**Calculated outward shift of the neighbours and maximum shift of a host atom of aluminium vacancies**

The outward shift of the neighbours and maximum shift of a host atom of 6 aluminium vacancies follow, all computed in ABINIT with PBEsol.

```
crystal  crystal structure                                                                  defect  mean outward shift of neighbours (Å)  max. shift of a host atom (Å)
AlB2P3                P3m1                                            Al vacancy, cell of 23 atoms                                 -0.31                          0.406
Al2BP3                P3m1                              Al vacancy (site 1 of 2), cell of 23 atoms                                 -0.21                          0.293
LiAl              I4_1/amd  Al vacancy, −0.75% biaxial strain in the (001) plane, cell of 31 atoms                                 -0.20                          0.389
YAl2           cubic Laves                                            Al vacancy, cell of 23 atoms                                 -0.03                          0.039
MgAlB4                Immm                                            Al vacancy, cell of 23 atoms                                  0.01                          0.041
AlN               wurtzite                                            Al vacancy, cell of 35 atoms                                  0.19                          0.211
```

At the top in outward shift of the neighbours stands the Al vacancy in AlN with 0.19 Å, at the bottom the Al vacancy in AlB2P3 with -0.31 Å. As a rule, where the outward shift of the neighbours is larger, the maximum shift of a host atom is smaller. Not every pair follows the rule. The outward shift of the neighbours of the Al vacancy in AlN is larger than that of the Al vacancy in YAl2, 0.19 Å against -0.03 Å, yet its maximum shift of a host atom, 0.211 Å, is larger than that of the Al vacancy in YAl2, 0.039 Å. Of the crystals listed, 3 contain boron. Their mean outward shift of the neighbours is -0.17 Å, that of the others -0.01 Å.